Point defects in crystals that contain aluminium: change in volume per atom and maximum gap near the Fermi level

For 9 point defects in crystals that contain aluminium, the change in volume per atom and maximum gap near the Fermi level given below were calculated at the PBEsol level using VASP 6.6.1.

```
crystal    crystal structure                                                               defect  change in volume (%)  max. gap near the Fermi level (eV)
AlAgS2                 I-42d                                           Cu-doped, cell of 32 atoms                 −1.68                               1.703
AlInP2                    Cm                                                             11.1% Zn                 −1.45                               1.404
AlGaO3                   R32                                                             12.5% Co                 −0.92                               1.661
Al2Ga3As5                 Cm                                            P-doped, cell of 30 atoms                 −0.79                               1.057
AlGa2AsP2               P3m1                                           Si-doped, cell of 24 atoms                 −0.57                               1.117
Al2SbP                  P3m1                                                             11.1% Si                  0.21                               0.328
GaAlAs2                   Cm  Bi-doped, −0.8% biaxial strain in the (100) plane, cell of 32 atoms                  1.00                               0.538
AlN                 wurtzite                                                                25% C                  4.28                               2.320
Al2GaInO6                 Cm                                           Cl-doped, cell of 30 atoms                  6.16                               2.336
```

In terms of change in volume per atom, Cl-doped Al2GaInO6 (6.16 %) and Cu-doped AlAgS2 (−1.68 %) mark the two ends of the range. No clear relation between change in volume per atom and maximum gap near the Fermi level is evident in this table.